## Computed effective electron mass, minimum direct gap, effective hole mass and density across crystals that contain magnesium

Set: 15 crystals that contain magnesium. Quantities: effective electron mass, minimum direct gap, effective hole mass and density. Source: vdW-DF-C09 calculations in SIESTA.

| crystal | electron mass (mₑ) | minimum direct gap (eV) | hole mass (mₑ) | density (g/cm³) |
|---|---|---|---|---|
| MgSn7O8 (R3m) | 0.891 | 1.102 | 1.856 | 5.6 |
| MgF2 (rutile) | 0.522 | 6.843 | 3.040 | 3.1 |
| MgH2 (rutile) | 0.472 | 4.542 | 0.962 | 1.4 |
| MgHgO2 (R-3m) | 0.417 | 2.195 | 1.317 | 7.9 |
| Mg3ZnO4 (C2/m) | 0.303 | 3.653 | 1.216 | 4.4 |
| MgAlGaO4 (R3m) | 0.299 | 2.813 | 0.977 | 4.2 |
| Mg2HfTiO6 (P4/mmm) | 0.286 | 1.307 | 1.609 | 5.0 |
| Mg4SnTeSe4 (R3m) | 0.260 | 1.505 | 0.626 | 4.7 |
| Mg4CdS5 (I-4m2) | 0.248 | 2.738 | 0.744 | 2.6 |
| MgZnO2 (Ima2) | 0.247 | 1.835 | 0.776 | 4.2 |
| MgPb2TeSe2 (P-3m1) | 0.220 | 0.890 | 0.211 | 7.2 |
| Mg2SeS (P3m1) | 0.218 | 2.641 | 0.794 | 2.7 |
| MgZn2SeS2 (P3m1) | 0.163 | 1.751 | 0.377 | 3.8 |
| Mg2Zn2CdSe5 (Imm2) | 0.130 | 1.511 | 0.393 | 4.5 |
| MgZnCd2Te4 (Cm) | 0.093 | 1.146 | 0.225 | 5.2 |

Top of the range in minimum direct gap: MgF2, 6.843 eV. Bottom: MgPb2TeSe2, 0.890 eV. In most cases, where the minimum direct gap is larger, the density is lower.

Compare MgHgO2 and Mg2HfTiO6. MgHgO2 has the larger minimum direct gap, 2.195 eV against 1.307 eV. Its density, 7.9 g/cm³, is still higher than the 5.0 g/cm³ of Mg2HfTiO6. One more exception concerns Mg3ZnO4 and Mg2SeS. The minimum direct gap is 3.653 eV for Mg3ZnO4 and 2.641 eV for Mg2SeS, so it is larger for Mg3ZnO4. The density is 4.4 g/cm³ for Mg3ZnO4 and 2.7 g/cm³ for Mg2SeS. So Mg3ZnO4 has the higher density here as well. Among the 3 crystals that contain tellurium, the mean minimum direct gap is 1.180 eV. Among the others it is 2.744 eV.

Whether each crystal can be made is not known from these calculations. Some are paper structures only.